Computed Fermi velocity, mean nearest-neighbour distance and density of states near the Fermi level across crystals with the bcc structure

Listed here are 8 crystals with the bcc structure with their Fermi velocity, mean nearest-neighbour distance and density of states near the Fermi level, each obtained from an r2SCAN+D3(BJ) calculation in VASP.

\begin{tabular}{lrrr}
\hline
crystal & mean Fermi velocity (×10⁵ m/s) & mean nearest-neighbour distance (Å) & DOS within 0.2 eV of the Fermi level (states/eV per atom) \\
\hline
Ca & 4.15 & 3.806 & 1.4 \\
K & 9.02 & 4.584 & 0.7 \\
Bi & 14.12 & 3.402 & 0.6 \\
Sb & 15.10 & 3.242 & 0.6 \\
Pb & 13.92 & 3.398 & 0.6 \\
Li & 9.16 & 2.975 & 0.4 \\
Al & 16.72 & 2.737 & 0.4 \\
Ag & 14.44 & 2.806 & 0.3 \\
\hline
\end{tabular}

Looking across the table, density of states near the Fermi level and mean nearest-neighbour distance tend to rise together, although the trend is not strict. The trend does not hold for Ca and K. Although Ca has the higher density of states near the Fermi level (1.4 states/eV per atom against 0.7 states/eV per atom), its mean nearest-neighbour distance is smaller: 3.806 Å against 4.584 Å. For mean nearest-neighbour distance, the range runs from 2.737 Å for Al up to 4.584 Å for K.